# Calculated lattice parameter c and Young's modulus of crystals of space group R-3m that contain arsenic

We calculated the lattice parameter c and Young's modulus of 7 crystals of space group R-3m that contain arsenic. The method was PBEsol, and the program was GPAW 26.7.0. The results are in the table. We did not calculate the mean atomic mass. We read it off the chemical formula.

```
crystal    c (Å)  Young's modulus (GPa)  mean atomic mass (u)
Ba2AsCl  22.3279                   41.3                    96
CdSnAs2  19.5387                   78.9                    95
Sr2AsBr  21.9277                   46.2                    83
K4HgAs2  27.6515                   20.9                    72
Ca2AsBr  20.8673                   52.7                    59
K4ZnAs2  26.6494                   20.9                    53
Ca2AsCl  20.0022                   52.2                    48
```

A larger lattice parameter c generally went with a lower Young's modulus. This was a tendency, not a strict rule. Ca2AsBr went against this. Its lattice parameter c was larger than that of Ca2AsCl (20.8673 Å against 20.0022 Å). Yet its Young's modulus was higher: 52.7 GPa against 52.2 GPa.